The following table holds ionisation energy, electron affinity and band gap of 11 films with (001) faces, as computed with HSE06 in VASP. We take structures that were relaxed beforehand with PBEsol, not with the method of these calculations.

| crystal | crystal structure | film | ionisation energy (eV) | electron affinity (eV) | band gap (eV) |
|---|---|---|---|---|---|
| TeO2(001) | P4_32_12 | 5.6 Å | 6.7 | 4.5 | 2.19 |
| NaAsF6(001) | Fm-3m | 8.1 Å | 11.7 | 4.0 | 7.72 |
| PbTe(001) | rock salt | 9.7 Å | 4.7 | 3.5 | 1.19 |
| PbSe(001) | rock salt | 12.3 Å | 4.7 | 3.3 | 1.35 |
| TiO2(001) | rutile | 4.4 Å | 6.3 | 3.3 | 3.01 |
| CaTe(001) | rock salt | 12.6 Å | 5.1 | 2.6 | 2.52 |
| SnF2(001) | P4_12_12 | 6.1 Å | 6.5 | 2.5 | 3.98 |
| HfO2(001) | P2_1/c | 7.8 Å | 8.3 | 2.5 | 5.85 |
| Ca2MgO3(001) | – | 14 Å, Mg at the surface | 6.6 | 2.3 | 4.37 |
| MgO(001) | rock salt | 4.2 Å | 6.4 | 1.6 | 4.74 |
| NaBH4(001) | P4_2/nmc | 11.6 Å | 7.7 | 0.8 | 6.92 |

We see a general tendency for a larger band gap to go with a higher ionisation energy. MgO(001) and TeO2(001) do not fit the tendency. With the larger band gap (4.74 eV against 2.19 eV), MgO(001) still has the lower ionisation energy (6.4 eV against 6.7 eV). Averaged over the 3 crystals that contain tellurium, the band gap is 1.97 eV, against 4.74 eV for the rest.